Computed density of states near the Fermi level and energy above the bulk for sheets that contain arsenic

Below are 9 sheets that contain arsenic with their density of states near the Fermi level and energy above the bulk. We computed them with PBE+D3(BJ), using GPAW 26.7.0.

```json
[
  {"crystal": "MoAsI", "form": "2 layers", "DOS within 0.2 eV of the Fermi level (states/eV per atom)": 0.589, "energy above the bulk (J/m²)": 1.17},
  {"crystal": "IrAsI", "form": "3 layers", "DOS within 0.2 eV of the Fermi level (states/eV per atom)": 0.559, "energy above the bulk (J/m²)": 0.83},
  {"crystal": "RhAsI", "form": "3 layers", "DOS within 0.2 eV of the Fermi level (states/eV per atom)": 0.556, "energy above the bulk (J/m²)": 0.83},
  {"crystal": "PdPtAsI", "form": "single layer", "DOS within 0.2 eV of the Fermi level (states/eV per atom)": 0.432, "energy above the bulk (J/m²)": 0.77},
  {"crystal": "Fe2AsI", "form": "2 layers", "DOS within 0.2 eV of the Fermi level (states/eV per atom)": 0.598, "energy above the bulk (J/m²)": 0.69},
  {"crystal": "AuBiAsCl", "form": "4 layers", "DOS within 0.2 eV of the Fermi level (states/eV per atom)": 0.632, "energy above the bulk (J/m²)": 0.59},
  {"crystal": "NbVAs2Br2", "form": "2 layers", "DOS within 0.2 eV of the Fermi level (states/eV per atom)": 0.678, "energy above the bulk (J/m²)": 0.58},
  {"crystal": "TaAsCl", "form": "3 layers", "DOS within 0.2 eV of the Fermi level (states/eV per atom)": 0.502, "energy above the bulk (J/m²)": 0.55},
  {"crystal": "AuBiAsBr", "form": "3 layers", "DOS within 0.2 eV of the Fermi level (states/eV per atom)": 0.153, "energy above the bulk (J/m²)": 0.47}
]
```

NbVAs2Br2 has the highest density of states near the Fermi level, at 0.678 states/eV per atom. AuBiAsBr has the lowest density of states near the Fermi level, at 0.153 states/eV per atom. We see no clear link between the energy above the bulk and the density of states near the Fermi level here.